# Elastic constant C12, Poisson's ratio and elastic constant C44 for a set of crystals of three elements

For 11 crystals of three elements, the elastic constant C12, Poisson's ratio and elastic constant C44 below were calculated with PBEsol in VASP. The mean atomic mass needs no calculation of the crystal. The formula gives it.

```
crystal            C12 (GPa)  Poisson's ratio  mean atomic mass (u)  C44 (GPa)
Ti2Al5Co (P4/mmm)         56             0.23                  36.2        102
Be2TeSe (I-42d)           46             0.22                  56.1         58
ZrTa2C3 (I4/mmm)         221             0.22                  81.5        178
AlCu2Ag2 (I4mm)          111             0.37                  74.0         75
CsZnBi (P4/nmm)            8             0.25                 135.8          6
Y3Zn2Ag (P4/mmm)          57             0.29                  84.2         41
TiMoN2 (P6_3/mmc)        222             0.24                  43.0        237
ScB3N4 (P-43m)           207             0.38                  16.7         57
WTeS (F-43m)              63             0.40                 114.5         22
NaPbSb (P4/nmm)           20             0.45                 117.3          0
CaPdTe (I4_1md)           42             0.38                  91.4         11
```

Where the elastic constant C12 is higher, the elastic constant C44 tends to be higher as well. ScB3N4 breaks this tendency: its elastic constant C12 is higher than that of Ti2Al5Co (207 GPa against 56 GPa), yet its elastic constant C44 is lower (57 GPa against 102 GPa). The elastic constant C12 ranges from 8 GPa for CsZnBi to 222 GPa for TiMoN2.